## Density of states near the Fermi level and Fermi velocity of crystals that contain ruthenium

Calculations with WC, run in FLEUR, supplied the density of states near the Fermi level and Fermi velocity of the 7 crystals that contain ruthenium collected in the table below. All values refer to crystal structures that were relaxed beforehand with PBEsol.

| crystal | structure | DOS within 0.2 eV of the Fermi level (states/eV per atom) | mean Fermi velocity (×10⁵ m/s) |
|---|---|---|---|
| Ga2Ru | P4/mmm | 0.358 | 8.58 |
| IrRu | WC type | 0.860 | 5.64 |
| RhRu | P-3m1 | 0.997 | 4.65 |
| NbRuGe2 | I-4m2 | 0.745 | 4.03 |
| RuWC | R3m | 0.611 | 3.39 |
| TaNbRu2 | Heusler | 1.565 | 3.01 |
| Fe2PdRu | P4/mmm | 1.567 | 2.02 |

The Fermi velocity spans a range from 2.02 ×10⁵ m/s for Fe2PdRu up to 8.58 ×10⁵ m/s for Ga2Ru. The Fermi velocity and the density of states near the Fermi level tend to pull in opposite directions: where the Fermi velocity is higher, the density of states near the Fermi level is usually lower. The comparison between IrRu and RuWC breaks the pattern. The Fermi velocity is 5.64 ×10⁵ m/s for IrRu and 3.39 ×10⁵ m/s for RuWC, but the density of states near the Fermi level of IrRu, 0.860 states/eV per atom, is higher than the 0.611 states/eV per atom found for RuWC.